The values in this table were calculated, not taken from elsewhere: Poisson's ratio and maximum zone-centre phonon frequency without LO shift for 8 crystals that contain lead, from PBE runs in GPAW 26.7.0.

```
crystal           Poisson's ratio  max. phonon at Γ, no LO shift (cm⁻¹)
SrTi2PbO6 (Pmm2)           0.2269                                745.43
Si6SnPb (R3m)              0.2395                                430.32
Pb2TeSe (R-3m)             0.2500                                117.96
YPbPS (P4/mmm)             0.2531                                197.04
Pb4Se3S (Pm-3m)            0.2588                                 86.70
CaTi2PbO6 (Pmm2)           0.2630                                759.04
K2Si2Pb2O7 (P-3)           0.2725                                958.45
AgPb (CsCl type)           0.4403                                 72.22
```

The Poisson's ratio ranged from 0.2269 for SrTi2PbO6 up to 0.4403 for AgPb. Plotting the maximum zone-centre phonon frequency without LO shift against the Poisson's ratio for these crystals gave no clear pattern. Pb4Se3S and CaTi2PbO6 had nearly the same Poisson's ratio (0.2588 and 0.2630) but clearly different maximum zone-centre phonon frequency without LO shift: 86.70 cm⁻¹ against 759.04 cm⁻¹.